The table lists 14 crystals of space group P4/mmm with their elastic constant C44, elastic constant C33 and Debye temperature, calculated with PET-OMat-S in UPET.

```
crystal,C44 (GPa),C33 (GPa),elastic Debye temperature (K)
Ta3NbC4,136.44,639,550.05
AlCu2Mo,132.13,184,429.93
Mn2Fe5Co3,119.83,243,463.92
TaVRh2,114.28,334,365.59
Fe6CoPt,108.50,218,387.06
Fe5Co2PdPt2,104.60,255,370.60
Al3Ni2Ag,68.95,154,404.38
VRuN2,48.99,548,473.20
Al4CuRu,44.81,255,435.67
SmTi2AlN,42.21,240,421.93
LuPtSn2,36.47,125,190.74
Ta2VMo3,33.25,338,275.17
TaNbSi2,14.95,324,299.34
CsMg4P3,8.48,41,298.47
```

A tendency is seen for the Debye temperature to be higher in crystals whose elastic constant C44 is higher. Against the tendency, the Debye temperature of TaVRh2 is lower than that of Al4CuRu (365.59 K against 435.67 K), although TaVRh2 has the higher elastic constant C44 (114.28 GPa against 44.81 GPa). A further exception is found for AlCu2Mo and VRuN2: AlCu2Mo has the higher elastic constant C44 (132.13 GPa against 48.99 GPa), yet its Debye temperature is lower than that of VRuN2 (429.93 K against 473.20 K). Of all entries, the Debye temperature is highest for Ta3NbC4, at 550.05 K, and lowest for LuPtSn2, at 190.74 K. Split by whether they contain platinum, the crystals give mean Debye temperatures of 316.13 K (3 crystals) and 401.60 K (the rest).